**Calculated band gaps of crystals that contain oxygen**

We calculated the band gaps of 9 crystals that contain oxygen with SCAN+rVV10, running VASP 6.6.1, and the values are set out in the table below. Before these calculations, the structures had been relaxed with a different method, PBEsol. The mean atomic mass was not a result of the calculations. It followed directly from the formula.

| crystal | band gap (eV) | mean atomic mass (u) |
|---|---|---|
| Ag6TeO6 (R-3) | 0.3 | 67.0 |
| Sr3Cu2PbO6 (C2) | 0.0 | 57.8 |
| Sr3Cu2PbO6 (P-1) | 0.0 | 57.8 |
| Ba2SrRuO6 (R-3) | 0.0 | 55.9 |
| NiWO4 (P2/c) | 1.6 | 51.1 |
| GdScO3 (Pnma) | 4.5 | 50.0 |
| GdYSc2O6 (Pmn2_1) | 4.7 | 43.2 |
| GdY3Sc4O12 (Pm) | 4.8 | 39.8 |
| YScO3 (Pnma) | 5.1 | 36.4 |

In most cases, a crystal with a higher mean atomic mass than another had a smaller band gap. One exception was Ag6TeO6: its mean atomic mass was higher than that of Ba2SrRuO6 (67.0 u against 55.9 u), yet its band gap, 0.3 eV, was larger than the 0.0 eV of Ba2SrRuO6. Splitting the table into the 4 crystals that contain scandium and the rest gave mean values of the band gap of 4.8 eV and 0.4 eV, respectively.